Band gap on the k-point mesh and maximum atomic spin moment of crystals that contain chromium

Collected here are 12 crystals that contain chromium together with their band gap on the k-point mesh and maximum atomic spin moment, as calculated in VASP 6.6.1 with PBE+U. A gap below 0.1 eV counts as zero. The mean atomic mass needs no calculation of the crystal, since it follows from the formula alone.

```
crystal      structure  gap on the k-point mesh (eV)  max. spin moment of an atom (μB)  mean atomic mass (u)
BaCr2O5           C2/m                          0.00                               2.9                  40.2
Ba3SrCr4O12       Pmmm                          0.00                               2.5                  45.0
Ba2MnCrO6        Fm-3m                          0.00                               3.0                  47.8
Ba3VCr2O9     P6_3/mmc                          0.00                               2.7                  47.4
Sr5VCr2O10        I4mm                          0.00                               2.8                  41.8
CrTlF5          Pmn2_1                          0.13                               2.9                  50.2
Cr6ReO12           R-3                          0.37                               3.0                  36.3
Sr3CrGa2O8        P2_1                          0.73                               2.1                  41.6
Na2Cr2O3F2        C2/m                          0.97                               2.9                  26.2
Ca3ZnCrO6         R-3c                          1.33                               2.0                  30.3
Na2CrF6            P-3                          1.76                               2.0                  23.6
Li3Cr2FeO6        C2/m                          2.19                               4.3                  23.1
```

The mean band gap on the k-point mesh is 0.00 eV for the 4 crystals that contain barium and 0.94 eV for those that do not. On the whole, the band gap on the k-point mesh is smaller where the mean atomic mass is higher, although the rule is not strict. CrTlF5 and BaCr2O5 provide a counterexample. The mean atomic mass of CrTlF5 is higher (50.2 u against 40.2 u), but the band gap on the k-point mesh of CrTlF5 is larger (0.13 eV against 0.00 eV).